Table of maximum zone-centre phonon frequency without LO shift, transverse speed of sound, shear modulus and elastic constant C12, crystals of space group P-3m1

Below are 13 crystals of space group P-3m1 with their maximum zone-centre phonon frequency without LO shift, transverse speed of sound, shear modulus and elastic constant C12. Each value was computed in MACE at the MACE-MPA-0 level.

```
crystal     max. phonon at Γ, no LO shift (cm⁻¹)  transverse speed of sound (km/s)  shear modulus (GPa)  C12 (GPa)
Ag3I2Br                                    113.4                              1.15                 8.65         31
SnPb2Se3                                   161.6                              1.70                21.02         26
CdCu2SnO4                                  641.9                              2.07                25.06         58
LuScO3                                     582.8                              2.28                38.73        151
YGaCu2O4                                   677.1                              2.38                29.75         85
MnFe3Co2                                   254.9                              3.24                85.85        108
HfNbC2                                     553.5                              3.36               110.73        149
SrCaO2                                     491.6                              3.39                47.76         76
NaLiNi4O6                                  440.1                              3.43                61.12        120
Ba3ZrSn2O9                                 710.6                              3.54                82.50         80
Zr2Hf2CN3                                  613.8                              3.73               140.04        151
WMo3N4                                     616.0                              4.44               217.38        316
Ti2NbN3                                    551.2                              4.74               143.91        165
```

Of all entries, Ti2NbN3 shows the highest transverse speed of sound, 4.74 km/s. At the other end is Ag3I2Br, with 1.15 km/s. In most cases, where the shear modulus is higher, the transverse speed of sound is higher.

Not all pairs follow the trend. MnFe3Co2 has a higher shear modulus than SrCaO2 (85.85 GPa vs. 47.76 GPa). Its transverse speed of sound is lower, though: 3.24 km/s vs. 3.39 km/s. One more exception concerns HfNbC2 and NaLiNi4O6. The shear modulus is 110.73 GPa for HfNbC2 and 61.12 GPa for NaLiNi4O6, so it is higher for HfNbC2. The transverse speed of sound is 3.36 km/s for HfNbC2 and 3.43 km/s for NaLiNi4O6. So HfNbC2 has the lower transverse speed of sound here as well. Split the table by whether the crystals contain nitrogen. The 3 that do have a mean transverse speed of sound of 4.30 km/s. The others have 2.65 km/s.